On the density and volume per atom of crystals of space group P-4m2

Calculations with SIESTA at the PBEsol level furnish the density and volume per atom of the 10 crystals of space group P-4m2 collected in the following table. It should be borne in mind that the mean atomic mass follows from the formula rather than from the calculations.

```
crystal    mean atomic mass (u)  density (g/cm³)  volume per atom (Å³)
Ca2Sn3Pb3                132.24            7.919                27.728
Pt2NCl                   109.90           12.093                15.092
NaCuHgTe2                108.47            6.593                27.320
Cu2IBr                    83.47            5.577                24.854
LiGaTe2                   82.97            4.672                29.486
Ga2SbP                    73.05            4.933                24.588
Si3Pb                     72.86            4.944                24.474
ZnGeP2                    49.99            4.145                20.025
KLiSnN2                   38.55            3.699                17.308
GaAlN2                    31.18            4.691                11.037
```

Of the crystals in the table, Pt2NCl has the highest density, at 12.093 g/cm³, and KLiSnN2 the lowest, at 3.699 g/cm³. On the whole, crystals with a higher mean atomic mass also have a higher density, though the tendency is not without exceptions. Compare LiGaTe2 with Si3Pb. With 82.97 u against 72.86 u, LiGaTe2 has a higher mean atomic mass, yet its density of 4.672 g/cm³ is lower than the 4.944 g/cm³ of Si3Pb. With a volume per atom of 29.486 Å³, against 24.474 Å³ for Si3Pb, LiGaTe2 is the less dense crystal, and this difference accounts for the result despite the heavier atoms of LiGaTe2. Another case of this kind concerns ZnGeP2 and GaAlN2. Although the mean atomic mass of ZnGeP2 is higher (49.99 u, as opposed to 31.18 u for GaAlN2), its density is lower, namely 4.145 g/cm³ against 4.691 g/cm³. ZnGeP2 has the heavier atoms, yet it is the less dense of the two. The explanation lies in the room they occupy: the volume per atom is 20.025 Å³ for ZnGeP2, against 11.037 Å³ for GaAlN2.